## Crystals that contain zinc: calculated longitudinal speed of sound, density and volume per atom

For 11 crystals that contain zinc, the longitudinal speed of sound, density and volume per atom were calculated with SevenNet-l3i5. The program used was SevenNet. The table below shows the results. Only the mean atomic mass does not come from the calculations. It is computed from the formula.

| crystal | longitudinal speed of sound (km/s) | density (g/cm³) | volume per atom (Å³) | mean atomic mass (u) |
|---|---|---|---|---|
| CaHf4Zn2SnO12 (Immm) | 5.91 | 7.9 | 12.548 | 60 |
| ZnAl6SnN8 (Pm) | 8.56 | 4.2 | 11.415 | 29 |
| NaEuZn2 (P4/mmm) | 2.57 | 5.0 | 25.264 | 76 |
| MgZnSi2GeO8 (Cm) | 6.56 | 4.0 | 11.094 | 27 |
| SrZnAlSi2 (P3m1) | 4.86 | 3.4 | 22.789 | 47 |
| MgZnO2 (R-3m) | 7.00 | 5.1 | 9.920 | 30 |
| ZnCdCu2O4 (Pm) | 4.61 | 5.8 | 13.126 | 46 |
| Mg3ZnO4 (R-3m) | 7.72 | 4.3 | 9.779 | 25 |
| MgZnSi2O6 (P2/m) | 7.29 | 4.1 | 9.828 | 24 |
| Zn3CdSe3S (R3m) | 4.05 | 4.9 | 24.236 | 72 |
| Sc3ZnO (Pm-3m) | 5.64 | 4.3 | 16.845 | 43 |

Among these crystals, the longitudinal speed of sound ranges from 2.57 km/s for NaEuZn2 to 8.56 km/s for ZnAl6SnN8. The volume per atom and the longitudinal speed of sound tend to move in opposite directions: a larger volume per atom usually goes with a lower longitudinal speed of sound. Compare ZnAl6SnN8 and MgZnO2. ZnAl6SnN8 has the larger volume per atom, 11.415 Å³ against 9.920 Å³. Its longitudinal speed of sound, however, is higher: 8.56 km/s against 7.00 km/s. Split the table in two groups. The 4 crystals that contain magnesium have a mean longitudinal speed of sound of 7.14 km/s, and all others have a mean of 5.17 km/s.